### Results for films with (110) faces: band gap, ionisation energy and electron affinity

Calculated values of band gap, ionisation energy and electron affinity are reported here for 6 films with (110) faces. All calculations used PBEsol as implemented in GPAW. Prior to these calculations, all structures had been relaxed with PBE.

```
crystal,crystal structure,film,band gap (eV),ionisation energy (eV),electron affinity (eV)
Y2Si2O7(110),C2/m,16.3 Å,4.21,6.3,2.1
SiS2(110),I-42d,14.0 Å,2.45,6.4,4.0
GaAs(110),zinc blende,4.1 Å,1.57,5.2,3.6
Si(110),diamond,"13.6 Å, H-capped",0.82,4.6,3.8
CdO(110),zinc blende,9.1 Å,0.56,5.7,5.2
Ga3SbP2(110),–,"12 Å, Sb at the surface",0.19,4.2,4.0
```

SiS2(110) has the highest ionisation energy, at 6.4 eV. Ga3SbP2(110) has the lowest, at 4.2 eV. Where the ionisation energy is higher, the band gap is usually larger too. SiS2(110) and Y2Si2O7(110) do not follow this tendency. SiS2(110) has the higher ionisation energy (6.4 eV against 6.3 eV), but its band gap is smaller (2.45 eV against 4.21 eV).